## A computational survey of density and volume per atom in crystals of space group R-3m

Using PBEsol within the unnamed code, we calculated the density and volume per atom of 11 crystals of space group R-3m. The results are collected in the table. Unlike the other columns, the mean atomic mass is determined by the formula alone and not by the calculations.

```
crystal  density (g/cm³)  mean atomic mass (u)  volume per atom (Å³)
Cs                  2.06                 132.9                107.34
Rb                  1.61                  85.5                 88.37
Ca                  1.22                  40.1                 54.49
Bi2Te3              7.92                 160.2                 33.59
KBr                 2.99                  59.5                 33.05
Sn                  7.42                 118.7                 26.57
Mg2SbCl             3.47                  51.5                 24.63
SiGe3               4.64                  61.5                 22.02
Zr2TeS              6.87                  85.5                 20.66
Ag                 10.78                 107.9                 16.62
Os                 22.63                 190.2                 13.96
```

Among the crystals considered, Os has the highest density (22.63 g/cm³), while Ca has the lowest (1.22 g/cm³). In general, the density is lower where the volume per atom is larger, although the relation is not strict.

A counterexample is given by Bi2Te3 and Mg2SbCl. With a volume per atom of 33.59 Å³, Bi2Te3 exceeds Mg2SbCl (24.63 Å³) in this respect, but its density, 7.92 g/cm³, is higher than the 3.47 g/cm³ found for Mg2SbCl. For Bi2Te3 the mean atomic mass is 160.2 u, whereas for Mg2SbCl it is 51.5 u. This difference outweighs the larger volume per atom of Bi2Te3, which is consequently the denser crystal.